Density of states near the Fermi level and net spin moment per atom calculated for crystals of the NiAs type

For 7 crystals of the NiAs type we have calculated the density of states near the Fermi level and net spin moment per atom with LDA, using GPAW 26.7.0, and the results are collected in the following table. A word on the structures: they were relaxed with PBEsol before the calculations reported here. The mean atomic mass in the table is not a result of the calculations. It follows directly from the formula.

| crystal | mean atomic mass (u) | DOS within 0.2 eV of the Fermi level (states/eV per atom) | net moment per atom (μB) |
|---|---|---|---|
| MnS | 43 | 0.439 | 0.000 |
| CrS | 42 | 0.928 | 1.050 |
| MnAs | 65 | 0.843 | 1.115 |
| MnSb | 88 | 1.016 | 1.304 |
| CrSe | 65 | 0.822 | 1.563 |
| FePd | 81 | 0.769 | 1.565 |
| CrTe | 90 | 0.770 | 1.657 |

Of all the crystals in the table, CrTe has the largest net spin moment per atom, 1.657 μB, and MnS the smallest, 0.000 μB. As a broad tendency, the crystals with the larger net spin moment per atom are also those with the higher mean atomic mass, but the tendency admits exceptions. Compare CrS with MnS. The net spin moment per atom is 1.050 μB for CrS and 0.000 μB for MnS, so that of CrS is larger. Even so, the mean atomic mass of CrS, 42 u, is lower than that of MnS, 43 u. Consider the series CrS 1.050 μB, CrSe 1.563 μB, CrTe 1.657 μB. One element is replaced by the next one down its group, and each time the net spin moment per atom increases. It is useful to split the table. The 3 crystals that contain manganese average 0.806 μB in net spin moment per atom, while the others average 1.459 μB.